A table of Young's modulus, elastic constant C11 and volume per atom for crystals that contain nitrogen

Here we present Young's modulus, elastic constant C11 and volume per atom for 7 crystals that contain nitrogen, all calculated with PBE in VASP 6.6.1.

| crystal | structure | Young's modulus (GPa) | C11 (GPa) | volume per atom (Å³) |
|---|---|---|---|---|
| Hf5C2N3 | R-3m | 448.2 | 500.7 | 12.036 |
| MoN | WC type | 439.1 | 603.6 | 10.195 |
| Al4P3N | R3m | 113.8 | 145.5 | 18.135 |
| VWN2 | P-6m2 | 555.1 | 659.8 | 9.538 |
| Sc2GaN3 | P-3m1 | 264.9 | 392.3 | 10.943 |
| Zr3MoN4 | P-6m2 | 238.8 | 377.6 | 11.568 |
| YAlN2 | R-3m | 226.7 | 328.2 | 11.573 |

Crystals with a higher elastic constant C11 tend to have a smaller volume per atom. An exception appears for Hf5C2N3 and Zr3MoN4, where Hf5C2N3 has the higher elastic constant C11 (500.7 GPa against 377.6 GPa) but a larger volume per atom (12.036 Å³ against 11.568 Å³). Al4P3N shows the largest volume per atom in the table, at 18.135 Å³, while VWN2 shows the smallest, at 9.538 Å³.